**Point defects in crystals that contain yttrium: maximum atomic spin moment and change in volume per atom**

Below are the maximum atomic spin moment and change in volume per atom of 9 point defects in crystals that contain yttrium. All values come from r2SCAN calculations run in GPAW.

```json
[
  {"crystal": "YF3", "crystal structure": "ReO3 type", "defect": "Mn-doped, cell of 32 atoms", "max. spin moment of an atom (μB)": 3.8, "change in volume (%)": -3.7},
  {"crystal": "YCo5", "crystal structure": "P6/mmm", "defect": "10% Zn", "max. spin moment of an atom (μB)": 1.9, "change in volume (%)": 1.4},
  {"crystal": "YAlO3", "crystal structure": "R32", "defect": "25% Ti", "max. spin moment of an atom (μB)": 0.7, "change in volume (%)": -4.5},
  {"crystal": "Cs2NaYF6", "crystal structure": "Fm-3m", "defect": "8.33% S", "max. spin moment of an atom (μB)": 0.5, "change in volume (%)": 9.1},
  {"crystal": "Y4MgZnS8", "crystal structure": "F-43m", "defect": "12.5% P", "max. spin moment of an atom (μB)": 0.3, "change in volume (%)": 0.9},
  {"crystal": "YAl3O6", "crystal structure": "R3", "defect": "16.7% Ge", "max. spin moment of an atom (μB)": 0.3, "change in volume (%)": 6.7},
  {"crystal": "KYS2", "crystal structure": "R-3m", "defect": "12.5% As", "max. spin moment of an atom (μB)": 0.3, "change in volume (%)": 2.1},
  {"crystal": "YHSe", "crystal structure": "P-6m2", "defect": "Bi-doped, cell of 24 atoms", "max. spin moment of an atom (μB)": 0.2, "change in volume (%)": 3.2},
  {"crystal": "Y3TiO6", "crystal structure": "P-62m", "defect": "16.7% P", "max. spin moment of an atom (μB)": 0.0, "change in volume (%)": 10.9}
]
```

Crystals with a larger change in volume per atom mostly have a smaller maximum atomic spin moment. The tendency does not hold for Cs2NaYF6 with 8.33% S and Y4MgZnS8 with 12.5% P. Although the change in volume per atom of Cs2NaYF6 with 8.33% S, 9.1 %, is larger than that of Y4MgZnS8 with 12.5% P, 0.9 %, its maximum atomic spin moment of 0.5 μB is larger than the 0.3 μB of Y4MgZnS8 with 12.5% P. The largest maximum atomic spin moment in the table belongs to Mn-doped YF3, at 3.8 μB, and the smallest to Y3TiO6 with 16.7% P, at 0.0 μB.